A table of density and elastic constant C13 for crystals of space group P-31m

We start with 7 crystals of space group P-31m. Their density and elastic constant C13 were calculated with LDA in CP2K, and the table shows the results.

```
crystal	density (g/cm³)	C13 (GPa)
GeSn2Se6	6.1	20
InGeTe3	6.2	14
GaGeTe3	6.1	12
BiI3	6.0	6
SbI3	5.3	6
ScI3	5.0	4
AsI3	5.3	4
```

Crystals with a higher elastic constant C13 tend to have a higher density as well, although the trend is not strict. Look at GeSn2Se6 and InGeTe3 to see that the rule is not strict: GeSn2Se6 has a higher elastic constant C13 (20 GPa against 14 GPa), but a lower density (6.1 g/cm³ against 6.2 g/cm³).